Using UPET 0.3.1, the bulk modulus, Poisson's ratio and Debye temperature of the 8 crystals that contain aluminium collected in this table were computed with PET-OMAD-S. As for the mean atomic mass, it is fixed by the formula and does not depend on the calculations.

```json
[
  {"crystal": "GaAlN2", "structure": "P4/mmm", "mean atomic mass (u)": 31, "bulk modulus (GPa)": 229, "Poisson's ratio": 0.20, "elastic Debye temperature (K)": 859.75},
  {"crystal": "TaNbAl6", "structure": "P4/nmm", "mean atomic mass (u)": 54, "bulk modulus (GPa)": 119, "Poisson's ratio": 0.21, "elastic Debye temperature (K)": 503.43},
  {"crystal": "Al5Sb3As2", "structure": "Imm2", "mean atomic mass (u)": 65, "bulk modulus (GPa)": 57, "Poisson's ratio": 0.27, "elastic Debye temperature (K)": 307.18},
  {"crystal": "Al3Co2Ir", "structure": "P-3m1", "mean atomic mass (u)": 65, "bulk modulus (GPa)": 196, "Poisson's ratio": 0.28, "elastic Debye temperature (K)": 485.05},
  {"crystal": "Al2InSbAs2", "structure": "I-4m2", "mean atomic mass (u)": 73, "bulk modulus (GPa)": 57, "Poisson's ratio": 0.28, "elastic Debye temperature (K)": 279.30},
  {"crystal": "Al2In2Sb3As", "structure": "Amm2", "mean atomic mass (u)": 90, "bulk modulus (GPa)": 50, "Poisson's ratio": 0.29, "elastic Debye temperature (K)": 233.73},
  {"crystal": "AlTlAsP", "structure": "Pmm2", "mean atomic mass (u)": 84, "bulk modulus (GPa)": 62, "Poisson's ratio": 0.30, "elastic Debye temperature (K)": 254.27},
  {"crystal": "Al2Ru3Mo3", "structure": "R32", "mean atomic mass (u)": 81, "bulk modulus (GPa)": 233, "Poisson's ratio": 0.32, "elastic Debye temperature (K)": 440.97}
]
```

Moving to entries with a higher Poisson's ratio, one usually finds that the mean atomic mass is higher as well. One deviation concerns Al2Ru3Mo3 and Al2In2Sb3As, where the Poisson's ratio is higher for Al2Ru3Mo3 (0.32, compared with 0.29 for Al2In2Sb3As) but the mean atomic mass of Al2Ru3Mo3 (81 u) is lower than that of Al2In2Sb3As (90 u). Among these crystals, Al2Ru3Mo3 has the highest Poisson's ratio, 0.32, and GaAlN2 the lowest Poisson's ratio, 0.20.